Results for crystals that contain zinc: mean nearest-neighbour distance and formation energy

Below are 15 crystals that contain zinc with their mean nearest-neighbour distance and formation energy. All values come from PET-OMat-S calculations run in UPET 0.3.1.

```
crystal             mean nearest-neighbour distance (Å)  formation energy (eV/atom)
ZnSn (Pbca)                                        2.70                        0.09
Mg3Zn2Cd3S8 (C2/m)                                 2.61                       -0.83
NaScZn4P4 (P2/m)                                   2.47                       -0.54
La2ZnNiSb4 (P-4m2)                                 2.94                       -0.72
ZnSnN2 (Pca2_1)                                    2.05                        0.05
MgZn2 (Cmcm)                                       2.73                       -0.06
ZnAg2HgAs2S6 (P1)                                  2.36                       -0.22
Zn2Cd3S5 (Cm)                                      2.44                       -0.70
Zn5Te2S3 (I-4m2)                                   2.47                       -0.63
MgZnHg2S4 (P3m1)                                   2.46                       -0.59
ZnCr4CuSe8 (F-43m)                                 2.46                       -0.54
MnZnSe2 (R3m)                                      2.50                       -0.55
Zn2Bi (P6/mmm)                                     2.79                        0.19
MnZn3 (R-3m)                                       2.68                        0.07
ZnRu3N (Pm-3m)                                     2.17                        0.12
```

We see no clear link between the formation energy and the mean nearest-neighbour distance among these crystals.